I calculated the bulk modulus, minimum optical phonon frequency and transverse speed of sound of 17 crystals of space group Cm with MACE-MPA-0. The program used was MACE. The results are collected in the table.

| crystal | bulk modulus (GPa) | min. optical phonon at Γ (cm⁻¹) | transverse speed of sound (km/s) |
|---|---|---|---|
| YSc3In2N6 | 165.9 | 100.01 | 4.282 |
| VAlMoGe3 | 143.6 | 82.86 | 3.758 |
| ZrTaNb5N7 | 293.2 | 58.82 | 2.932 |
| Ti2CuW2 | 148.4 | 99.58 | 2.324 |
| ZnHgSe2 | 46.8 | 18.74 | 1.605 |
| Mg3Zn2CuO6 | 120.6 | 79.03 | 2.992 |
| Mg2Cd3HgTe6 | 33.3 | 23.97 | 1.549 |
| Mg5SeS4 | 54.4 | 70.56 | 2.858 |
| TaNbWAsP2 | 237.7 | 78.51 | 3.420 |
| In5As4P | 56.1 | 51.26 | 2.073 |
| Cd2Hg3Te3Se2 | 35.8 | 24.33 | 1.429 |
| Ti2TaN3 | 316.4 | 180.69 | 4.063 |
| Zr2HfTi3N6 | 254.1 | 109.46 | 4.210 |
| Al3Ga4As7 | 72.9 | 63.36 | 2.770 |
| B3AsP2 | 161.0 | 137.33 | 5.063 |
| In3AuSn | 38.1 | 13.61 | 0.940 |
| Ga5As4P | 69.0 | 72.22 | 2.735 |

The highest minimum optical phonon frequency in the table belongs to Ti2TaN3 (180.69 cm⁻¹). The lowest minimum optical phonon frequency belongs to In3AuSn (13.61 cm⁻¹). The transverse speed of sound and the minimum optical phonon frequency seem to rise together. There may be exceptions to this. The trend does not hold for ZrTaNb5N7 and Ti2CuW2. ZrTaNb5N7 has a transverse speed of sound of 2.932 km/s, while Ti2CuW2 has 2.324 km/s. However, ZrTaNb5N7 has a minimum optical phonon frequency of 58.82 cm⁻¹, which is lower than the 99.58 cm⁻¹ of Ti2CuW2. I split the table into two groups. The 3 crystals that contain titanium have a mean minimum optical phonon frequency of 129.91 cm⁻¹. For the rest, the mean is 62.47 cm⁻¹.

The calculations say nothing about whether a crystal can be made. Some of the crystals in this list are only on paper.